Using rev-vdW-DF2 in VASP, work function and density of states near the Fermi level were calculated for 9 films that contain copper, and the table gives the results. The crystal structures were relaxed beforehand with another method, PBEsol.

| crystal | crystal structure | film | work function (eV) | DOS within 0.2 eV of the Fermi level (states/eV per atom) |
|---|---|---|---|---|
| CuRh2(110) | – | 8 Å, Cu at the surface | 5.02 | 1.418 |
| Co2Cu(001) | P2/m | 18.2 Å | 5.15 | 1.120 |
| Mn2CuSn(100) | Ama2 | 8.6 Å | 4.60 | 0.815 |
| CuRuBC(010) | Amm2 | 3.5 Å | 5.01 | 0.803 |
| Co2CuAuSi4(010) | – | 11 Å, Au at the surface | 4.52 | 0.534 |
| TiCuO2(11-20) | R-3m | 8.7 Å | 3.60 | 0.523 |
| ThCu2Ge2(100) | – | 8 Å, Cu at the surface | 4.26 | 0.512 |
| CoCuSi2(010) | – | 11 Å, Cu at the surface | 4.22 | 0.500 |
| Al2Cu(110) | antifluorite | 6.1 Å | 4.64 | 0.439 |

At the top of the range, Co2Cu(001) reaches a work function of 5.15 eV. At the bottom stands TiCuO2(11-20) with 3.60 eV. As a rule, a larger work function goes with a higher density of states near the Fermi level in this table. Compare Al2Cu(110) with TiCuO2(11-20): Al2Cu(110) has the larger work function, 4.64 eV against 3.60 eV, and still its density of states near the Fermi level (0.439 states/eV per atom) is lower than that of TiCuO2(11-20) (0.523 states/eV per atom). The work function hardly separates CuRh2(110) (5.02 eV) from CuRuBC(010) (5.01 eV). Their density of states near the Fermi level, however, does: 1.418 states/eV per atom for CuRh2(110) and 0.803 states/eV per atom for CuRuBC(010).